## Formation energy, Poisson's ratio and mean nearest-neighbour distance of crystals of space group Cmcm

Calculated formation energy, Poisson's ratio and mean nearest-neighbour distance for 9 crystals of space group Cmcm follow. Method: SevenNet-l3i5, program: SevenNet.

| crystal | formation energy (eV/atom) | Poisson's ratio | mean nearest-neighbour distance (Å) |
|---|---|---|---|
| LaTiGe2 | -0.706 | 0.3531 | 2.76 |
| CaIrS2O | -0.998 | 0.3233 | 2.28 |
| SrZnTeO | -1.480 | 0.2929 | 2.37 |
| InCuAu | -0.064 | 0.4322 | 2.74 |
| ZnSi2O5 | -2.197 | 0.3101 | 1.74 |
| Hf2ZnO5 | -2.971 | 0.3406 | 2.02 |
| CaIrS3 | -0.877 | 0.3480 | 2.48 |
| Cu2S | -0.142 | 0.3554 | 2.22 |
| LaRe2SiC | -0.458 | 0.3874 | 2.25 |

InCuAu has the highest formation energy, -0.064 eV/atom. Hf2ZnO5 has the lowest, -2.971 eV/atom. The table shows a tendency for formation energy to follow Poisson's ratio. Crystals with a higher Poisson's ratio mostly have a higher formation energy. Hf2ZnO5 and SrZnTeO go against this tendency. Hf2ZnO5 has the higher Poisson's ratio (0.3406 against 0.2929), yet its formation energy is lower: -2.971 eV/atom against -1.480 eV/atom. Mean formation energy: -2.216 eV/atom for the 3 crystals that contain zinc, -0.541 eV/atom for the rest. Not all of these crystals are known to be makeable. Some are purely hypothetical, and these calculations cannot tell which can be made.